Using CP2K 2026.2 and PBE, we obtained the band gaps of 9 crystals of space group P3m1 that contain oxygen, listed in the table that follows. We used structures that had previously been relaxed with PBEsol. The mean atomic mass is not produced by the calculations but is fixed by the formula.

| crystal | mean atomic mass (u) | band gap (eV) |
|---|---|---|
| HfSi2SnO8 | 40.1 | 3.0 |
| TiSi2SnO8 | 29.2 | 3.5 |
| Ni2SO | 41.4 | 0.0 |
| Cd3SnO4 | 65.0 | 0.0 |
| CaHgSeO | 83.9 | 0.3 |
| ZrSi2SnO8 | 32.8 | 3.1 |
| MgZn2O3 | 33.8 | 1.2 |
| SiGe2PbO8 | 42.4 | 1.4 |
| SiGe3O8 | 31.2 | 2.9 |

Down the group, the band gap decreases without interruption: TiSi2SnO8 3.5 eV, ZrSi2SnO8 3.1 eV, HfSi2SnO8 3.0 eV. Crystals with a higher mean atomic mass tend to have a smaller band gap, though not necessarily without exceptions. One exception is given by CaHgSeO and Ni2SO: the mean atomic mass is higher for CaHgSeO (83.9 u) than for Ni2SO (41.4 u), while the band gap is larger for CaHgSeO (0.3 eV) than for Ni2SO (0.0 eV). Averaged over the 5 crystals that contain silicon, the band gap is 2.8 eV. For the remaining crystals it is 0.4 eV.